The table lists maximum shift of a host atom and outward shift of the neighbours for 9 point defects in crystals that contain oxygen, calculated with PET-OMat-S in UPET.

| crystal | crystal structure | defect | max. shift of a host atom (Å) | mean outward shift of neighbours (Å) |
|---|---|---|---|---|
| TiSiO4 | Cmmm | Si vacancy, cell of 23 atoms | 0.48 | 0.244 |
| HfSiO4 | I4_1/a | Hf-on-Si antisite, cell of 24 atoms | 0.27 | 0.265 |
| BaTiO3 | Amm2 | O vacancy (site 1 of 2), −2.4% biaxial strain in the (001) plane, cell of 29 atoms | 0.38 | 0.188 |
| AlGa2InO6 | R3 | Ga vacancy (site 2 of 2), cell of 39 atoms | 0.22 | 0.176 |
| Mg2SiGeO6 | Cm | Mg vacancy (6-fold site), cell of 29 atoms | 1.64 | 0.208 |
| ScGaCu2O4 | P-3m1 | Cu vacancy, cell of 31 atoms | 0.09 | 0.077 |
| AlGa3O6 | R3 | Ga vacancy (site 2 of 3), cell of 39 atoms | 0.30 | 0.153 |
| Sr3LiSbO6 | R-3c | Li-on-Sr antisite, cell of 44 atoms | 0.21 | 0.065 |
| HfTiCO | R3m | Ti-on-Hf antisite, cell of 28 atoms | 0.02 | -0.020 |

Of all entries, the Hf-on-Si antisite in HfSiO4 shows the largest outward shift of the neighbours (0.265 Å) and the Ti-on-Hf antisite in HfTiCO the smallest (-0.020 Å). Crystals with a larger outward shift of the neighbours tend to have a larger maximum shift of a host atom as well. Compared with the O vacancy in BaTiO3, the Hf-on-Si antisite in HfSiO4 has a larger outward shift of the neighbours (0.265 Å against 0.188 Å) but a smaller maximum shift of a host atom (0.27 Å against 0.38 Å), contrary to the tendency. Averaged over the 3 entries that contain silicon, the outward shift of the neighbours is 0.239 Å, compared with 0.106 Å for the rest.